Calculations with r2SCAN, run in the unnamed plane-wave code, provide the work function and net spin moment per atom of the 10 films that contain cobalt in the table below.

\begin{tabular}{lrrrr}
\hline
crystal & crystal structure & film & work function (eV) & net moment per atom (μB) \\
\hline
CoPt3(111) & – & 11 Å, Co at the surface & 5.3 & 0.77 \\
Fe3Co5Pt2(110) & – & 10 Å, Pt at the surface & 5.2 & 1.90 \\
FeCo(110) & CsCl type & 12.1 Å & 4.9 & 2.38 \\
Fe2Co3Pt(100) & – & 8 Å, Pt at the surface & 4.8 & 2.01 \\
Ta5CoMo4(110) & P4/mmm & 6.8 Å & 4.8 & 0.15 \\
MnAlCo2(110) & Heusler & 9.9 Å & 4.7 & 1.29 \\
Al5CoRu4(110) & P4/mmm & 4.2 Å & 4.7 & 0.41 \\
Co3Ni2Pt(001) & I4\_1/amd & 21.0 Å & 4.6 & 1.29 \\
FeCo8Ni3(10-10) & P-31m & 7.4 Å & 4.4 & 1.66 \\
Fe2Co3Ge(10-10) & P-3m1 & 3.4 Å & 4.2 & 1.83 \\
\hline
\end{tabular}

The data give no clear link between the net spin moment per atom and the work function. Crystals that contain iron, 5 in this table, reach a mean net spin moment per atom of 1.96 μB, while the others average 0.78 μB. Of all entries, FeCo(110) has the largest net spin moment per atom, at 2.38 μB, and Ta5CoMo4(110) the smallest net spin moment per atom, at 0.15 μB.